# Crystals that contain nickel: densities of states near the Fermi level

Calculated data: densities of states near the Fermi level of 10 crystals that contain nickel. Method: r2SCAN. Program: VASP. Relaxation of the structures was done earlier, with PBEsol. Mean atomic mass comes from the formula alone, not from the calculations.

| crystal | DOS within 0.2 eV of the Fermi level (states/eV per atom) | mean atomic mass (u) |
|---|---|---|
| NiSi2P3 (Imm2) | 0.218 | 34.63 |
| NiS3 (Pmmm) | 0.464 | 38.72 |
| CoNi2Pd3Si3 (I-4m2) | 0.620 | 64.43 |
| CoNi2PdGe4 (Pm) | 0.295 | 71.66 |
| Ni3Cu3Sn2 (P-6m2) | 0.495 | 75.52 |
| HfNi4Sn (F-43m) | 0.794 | 88.66 |
| Ni2CuAg3Sn2 (P-4m2) | 0.403 | 92.75 |
| NiRu5 (P-6m2) | 0.902 | 94.01 |
| NiIrRu2 (Pmm2) | 1.151 | 113.26 |
| NiW (Pmm2) | 0.835 | 121.27 |

For density of states near the Fermi level, the top value is 1.151 states/eV per atom, for NiIrRu2. The bottom value is 0.218 states/eV per atom, for NiSi2P3. Density of states near the Fermi level and mean atomic mass tend to rise together. Where the density of states near the Fermi level is higher, the mean atomic mass is mostly higher. An example that breaks the trend is CoNi2Pd3Si3, whose density of states near the Fermi level of 0.620 states/eV per atom is higher than the 0.403 states/eV per atom of Ni2CuAg3Sn2, but whose mean atomic mass of 64.43 u is lower than the 92.75 u of Ni2CuAg3Sn2. NiS3 and CoNi2PdGe4 do not follow the trend either. The density of states near the Fermi level of NiS3 (0.464 states/eV per atom) is higher than that of CoNi2PdGe4 (0.295 states/eV per atom), but the mean atomic mass of NiS3 (38.72 u) is lower than the mean atomic mass of CoNi2PdGe4 (71.66 u).